This table gives the mean nearest-neighbour distance, elastic constant C33 and minimum optical phonon frequency of 21 crystals that contain aluminium, as obtained from PET-OMat-S calculations carried out in UPET.

```
crystal     structure  mean nearest-neighbour distance (Å)  C33 (GPa)  min. optical phonon at Γ (cm⁻¹)
AlGaSbN           R3m                                 2.15         75                               36
Al2TeC            R3m                                 2.16         91                              106
AlSbAsN          P3m1                                 2.16         86                               80
Al2TeN           R-3m                                 2.40        165                             -180
Al5As4P           R3m                                 2.45        142                               53
Al2Co           P-3m1                                 2.46        273                              163
Al2Ni3Cu3       P-4m2                                 2.51        187                              145
AlCoPt           P3m1                                 2.51        339                               88
CrAl2FeGe2      P-4m2                                 2.53        240                              122
Al3CoCuPt        P4mm                                 2.55        181                               80
Al2Ga2PdGe        R3m                                 2.56         93                               48
ZrHfAl2Fe2      P-62m                                 2.57        142                               69
Al3NiCuPt        P4mm                                 2.57        190                               83
Al3Rh2Ru       P4/mmm                                 2.58        344                              114
LiAl2HgPd4       R-3m                                 2.60        110                               82
Ti3Ta3Al2         R32                                 2.65        175                               78
Ti2TaAlRu4     P4/mmm                                 2.67        386                              130
TaAl2Co        I4/mmm                                 2.71        167                              133
Ba2TaAlSe6     P4/mmm                                 2.74         81                              -66
TiAl10W          P312                                 2.77        218                              135
NbAl10W          P312                                 2.77        233                              135
```

The elastic constant C33 is highest for Ti2TaAlRu4 (386 GPa) and lowest for AlGaSbN (75 GPa). In most cases, a higher minimum optical phonon frequency goes together with a higher elastic constant C33. A comparison of Al2TeC with Ti3Ta3Al2 runs against this tendency: Al2TeC has a higher minimum optical phonon frequency (106 cm⁻¹ against 78 cm⁻¹), and yet its elastic constant C33, 91 GPa, is lower than the 175 GPa of Ti3Ta3Al2. The mean elastic constant C33 is 109 GPa for the 3 crystals that contain nitrogen and 200 GPa for all other entries. Readers new to phonon tables should keep in mind that a negative entry does not describe a real vibration. It stands for an imaginary frequency, and its presence shows that the structure is not stable in the form given.